Calculated band gap, volume per atom and formation energy of crystals of space group P6_3/mmc that contain oxygen

For each of 8 crystals of space group P6_3/mmc that contain oxygen, the table gives band gap, volume per atom and formation energy. Values are results of PBEsol calculations carried out with VASP.

| crystal | band gap (eV) | volume per atom (Å³) | formation energy (eV/atom) |
|---|---|---|---|
| KAuO | 0.0 | 19.40 | −0.368 |
| Sr3BPO3 | 2.0 | 18.72 | −2.397 |
| RbScO2 | 0.9 | 16.30 | −2.500 |
| Ba3Ta2SnO9 | 2.1 | 16.14 | −2.791 |
| KTaO2 | 1.0 | 12.41 | −2.194 |
| SrRuO3 | 0.0 | 12.19 | −1.898 |
| NaTaO2 | 1.3 | 10.82 | −2.320 |
| LiTaO2 | 1.9 | 9.43 | −2.493 |

Crystals with a larger band gap tend to have a lower formation energy, though not in every case. The tendency does not hold for Sr3BPO3 compared with RbScO2. With a larger band gap (2.0 eV, against 0.9 eV for RbScO2), Sr3BPO3 has a higher formation energy, −2.397 eV/atom against −2.500 eV/atom. Going down the group with the other elements unchanged (LiTaO2 −2.493 eV/atom, NaTaO2 −2.320 eV/atom, KTaO2 −2.194 eV/atom), the formation energy increases at each step. Averaged over the 4 crystals that contain tantalum, the formation energy is −2.450 eV/atom, against −1.791 eV/atom for the remaining crystals. KAuO has the highest formation energy in this set (−0.368 eV/atom). The lowest value is that of Ba3Ta2SnO9 (−2.791 eV/atom).